# Table: surface energy, work function, density of states near the Fermi level and mean nearest-neighbour distance for films with (100) faces

Below are calculated surface energy, work function, density of states near the Fermi level and mean nearest-neighbour distance for 16 films with (100) faces. The method throughout is WC, and the code is SIESTA 5.4.2.

| crystal | crystal structure | film | surface energy (J/m²) | work function (eV) | DOS within 0.2 eV of the Fermi level (states/eV per atom) | mean nearest-neighbour distance (Å) |
|---|---|---|---|---|---|---|
| TiWO4(100) | I-4m2 | 3.9 Å | 1.0 | 3.895 | 0.507 | 1.857 |
| WO2(100) | rutile | 12.5 Å | 1.9 | 5.759 | 0.283 | 1.939 |
| PdS2(100) | Pbca | 8.3 Å | 0.8 | 5.253 | 0.330 | 2.159 |
| NiPtSi2(100) | Pmn2_1 | 8.8 Å | 2.0 | 4.855 | 0.449 | 2.317 |
| NiGe(100) | Pnma | 7.9 Å | 2.1 | 4.551 | 0.548 | 2.369 |
| Al2CoNi(100) | P2_1 | 13.7 Å | 2.1 | 4.435 | 0.677 | 2.382 |
| PdPtSiGe(100) | Pmn2_1 | 5.4 Å | 1.6 | 4.614 | 0.494 | 2.426 |
| ZrCuSiP(100) | P4/nmm | 5.3 Å | 2.2 | 4.476 | 0.683 | 2.452 |
| Al4CuPt(100) | I422 | 12.2 Å | 1.7 | 4.166 | 0.415 | 2.523 |
| KNi2Se2(100) | I4/mmm | 7.7 Å | 0.5 | 3.838 | 1.092 | 2.525 |
| VPd3(100) | I4/mmm | 3.8 Å | 2.1 | 4.721 | 1.191 | 2.527 |
| LaRhGe3(100) | I4mm | 6.6 Å | 1.1 | 3.872 | 0.369 | 2.586 |
| Cu3Sn(100) | Pmmn | 8.5 Å | 1.3 | 4.563 | 0.328 | 2.608 |
| TiSi(100) | Cmmm | 10.9 Å | 1.8 | 3.652 | 0.643 | 2.614 |
| NbW(100) | Cmmm | 11.2 Å | 3.8 | 3.293 | 1.183 | 2.708 |
| La2Sb(100) | I4/mmm | 6.9 Å | 1.0 | 2.161 | 1.506 | 3.282 |

The work function and the mean nearest-neighbour distance mostly move in opposite directions here, with a few crystals out of step. For VPd3(100) and TiWO4(100) the rule breaks down. The work function is 4.721 eV for VPd3(100) and 3.895 eV for TiWO4(100), while the mean nearest-neighbour distance is 2.527 Å for VPd3(100) and 1.857 Å for TiWO4(100), so the mean nearest-neighbour distance of VPd3(100) is larger. Split the table in two: the 3 crystals that contain palladium average 4.863 eV in work function, and the rest average 4.117 eV.